Summary of density of states near the Fermi level, degree of spin polarisation near the Fermi level and net spin moment per atom for crystals of space group C2/m

The following table contains calculated values of the density of states near the Fermi level, degree of spin polarisation near the Fermi level and net spin moment per atom for 13 crystals of space group C2/m. The calculations were performed in GPAW with PBE+D3(BJ).

```
crystal    DOS within 0.2 eV of the Fermi level (states/eV per atom)  degree of spin polarisation (%)  net moment per atom (μB)
CrNiO4                                                          0.43                             97.5                     0.333
Hf2VS6                                                          0.48                             94.1                     0.111
Zr2VSe4S2                                                       0.53                             78.6                     0.131
HfVSe4                                                          0.48                             70.8                     0.188
VPt2Se6                                                         0.46                             65.8                     0.160
VPtSe2S2                                                        0.40                             65.7                     0.190
VPtSe4                                                          0.40                             61.2                     0.203
VSnSe2S2                                                        0.56                             49.2                     0.133
Ti2VSe4S2                                                       0.51                             45.9                     0.125
VPt2Te6                                                         0.52                             44.1                     0.223
VSnSe4                                                          0.59                             41.8                     0.135
MnCo2O6                                                         0.74                             34.2                     0.456
Hf2MoS6                                                         0.49                             28.4                     0.105
```

At 0.456 μB, the net spin moment per atom of MnCo2O6 is the largest in this set. That of Hf2MoS6, at 0.105 μB, is the smallest. From these data, no systematic connection between density of states near the Fermi level and net spin moment per atom can be identified. Averaged over the 10 crystals that contain vanadium, the net spin moment per atom is 0.160 μB. For the others, the average is 0.298 μB.